Below are the lattice parameter a, effective electron mass, density and minimum direct gap of 6 crystals of space group I-4 that contain sulfur. All values were calculated with optB88-vdW using CP2K 2026.2.

```
crystal,a (Å),electron mass (mₑ),density (g/cm³),minimum direct gap (eV)
ScPS4,5.97,2.4,2.4,1.599
YPS4,6.25,1.5,3.0,2.049
AlPS4,5.47,0.8,2.3,2.407
K2GaInS4,7.15,0.3,3.0,1.946
Li2GaInS4,5.65,0.3,3.1,2.326
Na2GaInS4,6.50,0.3,3.0,2.000
```

Where the lattice parameter a is larger, the minimum direct gap tends to be smaller. Compared with ScPS4, Na2GaInS4 has the larger lattice parameter a (6.50 Å against 5.97 Å), yet its minimum direct gap, at 2.000 eV against 1.599 eV, is larger. The series Li2GaInS4 5.65 Å, Na2GaInS4 6.50 Å, K2GaInS4 7.15 Å changes one element down a group, and each step raises the lattice parameter a.